Computed ionisation energy, band gap and surface energy for films that contain zinc

This table covers 16 films that contain zinc. For each it gives ionisation energy, band gap and surface energy, as calculated with r2SCAN using the unnamed code.

```
crystal	crystal structure	film	ionisation energy (eV)	band gap (eV)	surface energy (J/m²)
Zn5Te3S2(11-20)	R3m	4.1 Å	5.90	3.1	0.222
ScZnAlO4(11-20)	R3m	6.4 Å	6.30	3.7	1.302
ZnHg2TeS2(100)	Imm2	4.3 Å	5.69	1.9	0.184
Zn4HgTe2Se3(11-20)	R3m	6.2 Å	5.61	1.9	0.266
HgZnTe2(110)	I-42d	11.1 Å	5.25	1.3	0.233
ZnSe(11-20)	wurtzite	6.0 Å	6.18	2.8	0.405
Sr2ZnAsP(110)	Cmc2_1	8.2 Å	3.05	1.4	0.886
Mg4ZnO5(010)	Immm	4.2 Å	5.16	3.2	1.036
MgZn4O5(110)	I4/mmm	8.5 Å	5.08	1.7	0.888
ZnTe(11-20)	P6_422	9.2 Å	4.95	0.9	0.395
ZnCd2Te3(100)	Imm2	4.5 Å	5.61	2.5	0.232
Zn2SiO4(010)	Pbam	14.0 Å	5.79	2.6	1.135
MgZn2P2(11-20)	P-3m1	3.9 Å	5.24	1.8	0.748
ZnAlInO4(11-20)	R3m	4.9 Å	5.86	1.8	1.414
MgZnO2(10-10)	R-3m	3.5 Å	5.60	2.0	1.740
Y2ZnNiO6(11-20)	R-3	5.4 Å	6.39	0.7	1.256
```

- No clear link between ionisation energy and surface energy appears in these data.
- The ionisation energy of ZnCd2Te3(100) (5.61 eV) is close to that of MgZnO2(10-10) (5.60 eV). The surface energy, though, is 0.232 J/m² for ZnCd2Te3(100) and 1.740 J/m² for MgZnO2(10-10).
- Of these crystals, 7 contain oxygen. Their mean surface energy is 1.253 J/m², against 0.397 J/m² for the others.
- The surface energy is highest for MgZnO2(10-10) (1.740 J/m²) and lowest for ZnHg2TeS2(100) (0.184 J/m²).